# Calculated mean nearest-neighbour distance and surface energy for films with (110) faces that contain oxygen

For 13 films with (110) faces that contain oxygen, the mean nearest-neighbour distance and surface energy were calculated with PBE, using Quantum ESPRESSO, and are listed in the table.

```
crystal,crystal structure,film,mean nearest-neighbour distance (Å),surface energy (J/m²)
SnSiO4(110),C222_1,15.8 Å,1.6963,0.5
V2Mn2O7(110),C2/m,15.3 Å,1.7952,0.4
V2Cd2O7(110),C2/m,5.5 Å,1.8101,0.4
Ga2O3(110),C2/m,9.0 Å,1.8579,1.3
NbCrO4(110),I4_1md,4.7 Å,1.8678,0.9
TaAlO4(110),I4_1md,9.2 Å,1.8817,1.0
ZrO2(110),I4_1/amd,7.1 Å,2.0064,1.5
ZnO(110),rock salt,10.7 Å,2.0947,1.4
LiInO(110),P4/mmm,8.6 Å,2.1147,0.4
Na2HgO2(110),I4/mmm,7.4 Å,2.1294,0.2
MgZnO2(110),P4/mmm,8.6 Å,2.1347,0.7
CaO(110),rock salt,3.4 Å,2.1600,1.2
NaAgO(110),half-Heusler,6.0 Å,2.1662,0.3
```

In this table, the surface energy and the mean nearest-neighbour distance show no clear relation to each other.